For 16 crystals of space group I-4m2, the bulk modulus, elastic constant C11 and Young's modulus given here come from SevenNet-0 calculations run in SevenNet 0.13.0.

```
crystal,bulk modulus (GPa),C11 (GPa),Young's modulus (GPa)
Mg3Te2Se,38.4,61.8,37.43
La2Ti3MnO10,131.1,270.4,148.98
HfNiIrSi2,202.9,224.2,103.01
InNiAu2,114.0,116.0,9.85
GaIn4As2P3,55.0,93.4,68.39
ScAl2N3,185.7,315.6,184.62
Sc2GeTe4,39.3,87.4,51.69
ZrTi2NbO8,172.3,244.7,88.83
CaMnFeP2,82.8,216.1,119.72
NbSi2BiO8,183.4,305.2,146.83
Zn3Te2Se,46.3,72.3,44.86
AlGa2PN2,108.8,179.1,115.93
AlGa2P3,74.8,117.1,75.87
SrMnNiAs2,52.9,97.4,59.32
BaMnIrAs2,54.7,100.1,55.68
ZrVRuSi2,179.6,183.4,81.76
```

Among these crystals, the highest elastic constant C11 belongs to ScAl2N3 and the lowest elastic constant C11 to Mg3Te2Se. A higher elastic constant C11 generally goes with a higher bulk modulus across these crystals. The tendency does not hold for La2Ti3MnO10 and HfNiIrSi2. With a higher elastic constant C11 (270.4 GPa against 224.2 GPa), La2Ti3MnO10 still has a lower bulk modulus (131.1 GPa against 202.9 GPa). The 3 crystals that contain oxygen have a mean elastic constant C11 of 273.4 GPa, the others one of 143.4 GPa.